For 9 sheets that contain scandium, mean nearest-neighbour distance and minimum direct gap were calculated with r2SCAN+rVV10, using VASP. The results are collected below.

```
crystal            form  mean nearest-neighbour distance (Å)  minimum direct gap (eV)
ScBiTe2S   single layer                                 2.89                    1.153
Sc2SnSe4   single layer                                 2.67                    1.033
ScSbSe3    single layer                                 2.72                    1.601
Sc2Ge2Se5  single layer                                 2.71                    1.084
ScGe2SbS5  single layer                                 2.63                    0.933
ScGeBiTe4  single layer                                 2.95                    1.046
ScTeCl     single layer                                 2.45                    2.385
Sc2CCl2        3 layers                                 2.44                    1.425
Sc2Ge2S5       2 layers                                 2.59                    1.075
```

The largest mean nearest-neighbour distance belongs to ScGeBiTe4 with 2.95 Å, the smallest mean nearest-neighbour distance to Sc2CCl2 with 2.44 Å. Minimum direct gap and mean nearest-neighbour distance do not appear to be linked in any clear way here.